# Calculated electron affinity, minimum direct gap and ionisation energy for films with (110) faces

The table below lists the electron affinity, minimum direct gap and ionisation energy of 16 films with (110) faces, calculated with RPBE in VASP. Structural relaxation was done beforehand, with PBEsol.

| crystal | crystal structure | film | electron affinity (eV) | minimum direct gap (eV) | ionisation energy (eV) |
|---|---|---|---|---|---|
| SnO2(110) | rutile | 6.8 Å | 6.3 | 1.30 | 7.58 |
| PbCl2(110) | fluorite | 9.8 Å | 3.0 | 3.83 | 6.61 |
| ZrO2(110) | I4_1/amd | 5.6 Å | 2.5 | 4.02 | 6.53 |
| BN(110) | zinc blende | 8.9 Å | 4.2 | 2.77 | 6.51 |
| Ge2N2O(110) | Cmc2_1 | 19.7 Å | 4.3 | 2.25 | 6.46 |
| ZrHfO4(110) | I4_1/a | 7.1 Å | 2.0 | 3.67 | 5.63 |
| LiAgCl2(110) | P4/mmm | 5.3 Å | 3.4 | 2.90 | 5.27 |
| AlAs(110) | zinc blende | 10.0 Å | 4.5 | 1.31 | 5.26 |
| Cd3Te2Se(110) | – | 14 Å, Se at the surface | 4.1 | 1.17 | 5.26 |
| Cd3Te2S(110) | – | 14 Å, S at the surface | 4.2 | 1.01 | 5.24 |
| CdTe(110) | – | 14 Å, Te at the surface | 3.7 | 1.40 | 5.15 |
| ZnSiAs2(110) | I-42d | 7.9 Å | 4.4 | 0.88 | 4.98 |
| InAs(110) | zinc blende | 4.3 Å | 3.4 | 1.61 | 4.97 |
| GaAs(110) | zinc blende | 6.0 Å | 4.6 | 0.95 | 4.89 |
| AlSb(110) | zinc blende | 10.9 Å | 4.2 | 1.19 | 4.76 |
| WSiO4(110) | I4_1md | 8.7 Å | 4.2 | 0.40 | 4.65 |

If the crystals are compared in pairs, the one with the higher ionisation energy usually also has the larger minimum direct gap. Compare SnO2(110) with LiAgCl2(110): SnO2(110) has the higher ionisation energy (7.58 eV against 5.27 eV) but the smaller minimum direct gap (1.30 eV against 2.90 eV). Of the crystals in the table, SnO2(110) has the highest ionisation energy (7.58 eV) and WSiO4(110) the lowest ionisation energy (4.65 eV).